# Crystals of space group P3m1 that contain arsenic: calculated density, bulk modulus, Debye temperature and minimum optical phonon frequency

The density, bulk modulus, Debye temperature and minimum optical phonon frequency in this table belong to 18 crystals of space group P3m1 that contain arsenic and result from calculations with PET-OMAD-S in UPET.

| crystal | density (g/cm³) | bulk modulus (GPa) | elastic Debye temperature (K) | min. optical phonon at Γ (cm⁻¹) |
|---|---|---|---|---|
| Al6AsPN4 | 3.348 | 121.26 | 474.5 | 49.07 |
| Ga6AsPN4 | 5.636 | 120.70 | 444.9 | 54.80 |
| Al2BAs3 | 4.046 | 78.96 | 400.7 | 61.15 |
| Al6SbAs2P3 | 3.234 | 70.52 | 379.4 | 41.64 |
| Ga3InAsN3 | 6.152 | 117.73 | 377.1 | 60.65 |
| Ga6Sb2AsP3 | 4.960 | 63.76 | 307.6 | 33.51 |
| In6AsPN4 | 6.271 | 92.63 | 283.6 | 32.47 |
| Ga5InSbAs5 | 5.404 | 57.60 | 274.2 | 28.17 |
| Al2GaIn3As6 | 4.979 | 59.15 | 271.5 | 29.88 |
| MgSiAs2 | 3.513 | 51.08 | 255.0 | 62.42 |
| In2AsP | 5.198 | 58.85 | 253.2 | 45.82 |
| Ga2In4As3N3 | 6.095 | 80.40 | 251.5 | 23.50 |
| HgGeAsN | 7.667 | 70.06 | 241.8 | 48.02 |
| HgSnAsN | 7.664 | 66.24 | 221.7 | 44.60 |
| In3SbAsP | 5.413 | 51.55 | 220.7 | 33.40 |
| AlGaBiAs | 5.841 | 50.20 | 218.8 | 26.38 |
| MgSnAs2 | 4.402 | 44.56 | 214.3 | 46.26 |
| In3SbAs2 | 5.624 | 47.29 | 209.7 | 31.64 |

Sort the table by bulk modulus, and the Debye temperature mostly increases along with it. The tendency breaks for Ga2In4As3N3 and Ga6Sb2AsP3. With 80.40 GPa against 63.76 GPa, the bulk modulus of Ga2In4As3N3 is higher, yet its Debye temperature (251.5 K) is lower than that of Ga6Sb2AsP3 (307.6 K). These calculations do not tell us whether all of these crystals can be made. Some of them exist only on paper.